### Calculated density and volume per atom of crystals of the Cu3Au type that contain aluminium

Calculations with PBEsol in GPAW gave the density and volume per atom listed here for 12 crystals of the Cu3Au type that contain aluminium. Unlike the other columns, the mean atomic mass follows directly from each formula.

| crystal | density (g/cm³) | mean atomic mass (u) | volume per atom (Å³) |
|---|---|---|---|
| AlIr3 | 17.97 | 150.91 | 13.9 |
| Al3Ir | 7.96 | 68.29 | 14.2 |
| HfAl3 | 6.43 | 64.86 | 16.7 |
| AlCo3 | 7.64 | 50.95 | 11.1 |
| Al3In | 4.39 | 48.94 | 18.5 |
| Al3Rh | 5.34 | 45.96 | 14.3 |
| NbAl3 | 4.62 | 43.46 | 15.6 |
| ZrAl3 | 4.23 | 43.04 | 16.9 |
| Ti3Al | 4.41 | 42.65 | 16.1 |
| YAl3 | 3.75 | 42.46 | 18.8 |
| ScAl3 | 3.09 | 31.48 | 16.9 |
| Mg3Al | 2.02 | 24.97 | 20.6 |

Mg3Al has the largest volume per atom, 20.6 Å³, while AlCo3 has the smallest, 11.1 Å³. Crystals with a larger volume per atom mostly have a lower density. Compare HfAl3 and NbAl3: the volume per atom is 16.7 Å³ for HfAl3 and 15.6 Å³ for NbAl3, while the density is 6.43 g/cm³ and 4.62 g/cm³. So the crystal with the larger volume per atom here has the higher density. The higher density of HfAl3 compared with NbAl3 comes from heavier atoms. Their mean mass is 64.86 u against 43.46 u, which more than offsets the larger volume per atom of HfAl3, since density is mass over volume per atom.